**Calculated elastic constant C12, Poisson's ratio and transverse speed of sound for crystals of space group P-4m2**

The table gives elastic constant C12, Poisson's ratio and transverse speed of sound for 16 crystals of space group P-4m2, calculated with MACE-MPA-0 in MACE 0.3.16. The mean atomic masses are fixed by the formulas and were not calculated. Not all of these crystals are necessarily possible to make, which these calculations cannot show, and some exist only on paper.

```
crystal      C12 (GPa)  Poisson's ratio  mean atomic mass (u)  transverse speed of sound (km/s)
Al3CuP2S2        38.62            0.322                  33.8                             3.454
Mg2SeS           28.44            0.343                  39.9                             2.647
Ga3CuP2S2        33.88            0.304                  49.8                             2.833
ZnGeP2           40.81            0.303                  50.0                             2.818
Fe2Co2Ni7Cu     150.93            0.287                  58.7                             3.327
WSiC2           115.04            0.343                  59.0                             2.869
Cs2K3CuTeO2      10.93            0.312                  67.4                             1.621
Si3Pb            31.28            0.325                  72.9                             2.160
FeCo2Ni4Pt      162.41            0.291                  75.4                             3.103
Co3Ni3CuPt      145.92            0.282                  76.4                             3.091
TaNb2Co8Mo      171.28            0.349                  77.8                             2.751
In2AsP           32.14            0.323                  83.9                             2.218
Nb2Co3Ir3       219.70            0.302                 117.4                             3.048
NbIr2Mo5        163.53            0.340                 119.6                             2.532
FeNi3Pt4        208.84            0.344                 126.5                             2.303
TaIr2Mo5        193.20            0.358                 130.6                             2.405
```

A higher elastic constant C12 tends to go with a higher mean atomic mass, though not without exceptions. An exception is Fe2Co2Ni7Cu. Its elastic constant C12, 150.93 GPa, is higher than that of In2AsP, 32.14 GPa, but its mean atomic mass, 58.7 u, is lower than the 83.9 u of In2AsP. The tendency likewise fails for Al3CuP2S2 against Cs2K3CuTeO2: a higher elastic constant C12 (38.62 GPa against 10.93 GPa) goes with a lower mean atomic mass (33.8 u against 67.4 u). Nb2Co3Ir3 has the highest elastic constant C12 in the table, 219.70 GPa. The lowest belongs to Cs2K3CuTeO2, with 10.93 GPa.